Point defects in crystals that contain carbon: change in volume per atom and substitution energy

For 12 point defects in crystals that contain carbon we calculated the change in volume per atom and substitution energy with r2SCAN, running VASP 6.6.1, and the results are summarised below.

| crystal | crystal structure | defect | change in volume (%) | substitution energy (eV) |
|---|---|---|---|---|
| Zr2NbCN2 | Imm2 | Cl-doped, cell of 30 atoms | 3.478 | 3.82 |
| WSiC2 | P3m1 | B-doped, cell of 32 atoms | 1.006 | 1.21 |
| TiSiC2 | P6_3mc | Ga-doped, cell of 32 atoms | 0.875 | 2.16 |
| Hf2Ta2NbC5 | C2/m | B-doped, cell of 30 atoms | 0.574 | 0.23 |
| HfTi3C3N | R3m | Zr-doped, cell of 32 atoms | 0.321 | 0.33 |
| MgCdC2O6 | R-3 | Li-doped, cell of 40 atoms | 0.274 | 3.95 |
| TiNbC2 | R-3m | W-doped, cell of 28 atoms | −0.024 | 2.16 |
| CdSiTeC | R3m | In-doped, cell of 28 atoms | −0.159 | −0.68 |
| Hf2TiC3 | P-3m1 | V-doped, cell of 24 atoms | −1.037 | 1.16 |
| Hf4C3N | Pm-3m | Ti-doped, cell of 32 atoms | −1.073 | 0.45 |
| Si5SnC6 | Cm | B-doped, cell of 36 atoms | −1.623 | 2.82 |
| MoSi4C5 | P3m1 | B-doped, cell of 40 atoms | −1.640 | 1.45 |

At the top end, Li-doped MgCdC2O6 reaches a substitution energy of 3.95 eV, and at the bottom end In-doped CdSiTeC has −0.68 eV. Across these crystals, the substitution energy shows no clear trend with the change in volume per atom.